This table holds the minimum direct gap, effective hole mass and volume per atom for 12 crystals of three elements. None of it is measured: the numbers were computed with rSCAN, using VASP.

```
crystal,minimum direct gap (eV),hole mass (mₑ),volume per atom (Å³)
Cd4HgSe5 (I-4m2),0.60,0.2,29.04
GaAlAs2 (P-4m2),1.50,0.2,22.84
Al3SbAs2 (P3m1),1.14,0.3,24.99
AlGa2P3 (Imm2),2.29,0.3,20.29
Tl2CO3 (P6_3/mcm),1.38,0.4,16.57
TiRuTe (half-Heusler),1.66,0.6,18.94
LiTlCl3 (Fm-3m),1.68,0.6,33.56
LaAlO3 (P3m1),3.32,1.2,13.41
HfSi3O8 (C2/m),4.11,1.5,8.82
HfGeO4 (Cmmm),2.23,1.7,10.89
MgSiO3 (R3c),6.52,1.8,8.32
TiSi2O6 (C222),4.67,2.1,15.55
```

Where the volume per atom is larger, the effective hole mass is usually smaller. An exception to watch for is LiTlCl3. Its volume per atom of 33.56 Å³ is above the 22.84 Å³ of GaAlAs2, and still its effective hole mass (0.6 mₑ) is larger than that of GaAlAs2 (0.2 mₑ). The largest volume per atom belongs to LiTlCl3, with 33.56 Å³, and the smallest volume per atom to MgSiO3, with 8.32 Å³. Split the table in two: the 6 crystals that contain oxygen average 12.26 Å³ in volume per atom, and the rest average 24.94 Å³.